Results for films that contain copper: work function and density of states near the Fermi level

The table below lists the work function and density of states near the Fermi level of 8 films that contain copper, which I calculated with BLYP in SIESTA. For the structures I relied on a prior relaxation with PBEsol, a separate method from the one behind these numbers.

```
crystal,crystal structure,film,work function (eV),DOS within 0.2 eV of the Fermi level (states/eV per atom)
MgAl2Cu(001),Cmcm,14.1 Å,3.73,0.4
CoCuSi4(11-20),R-3m,3.9 Å,4.01,0.4
Al5Cu3Ru2(110),C2/m,15.9 Å,3.91,0.4
NiCuTeSe(11-20),R3m,5.5 Å,3.95,0.6
CuPt(10-10),R-3m,6.2 Å,4.85,0.7
CoCu3(110),Pmmm,8.1 Å,4.53,0.9
NiCu2Pt(010),Cm,5.3 Å,4.15,1.0
NiCu(11-20),R-3m,6.2 Å,4.09,1.1
```

If I average the density of states near the Fermi level over the 3 crystals that contain nickel, I get 0.9 states/eV per atom. For the rest the mean is 0.6 states/eV per atom. As a rough rule, the larger the work function, the higher the density of states near the Fermi level, with some exceptions. I would point to CuPt(10-10) and NiCu(11-20) as a case that goes against this. Although CuPt(10-10) has the larger work function (4.85 eV, compared with 4.09 eV), its density of states near the Fermi level (0.7 states/eV per atom) is lower than that of NiCu(11-20) (1.1 states/eV per atom).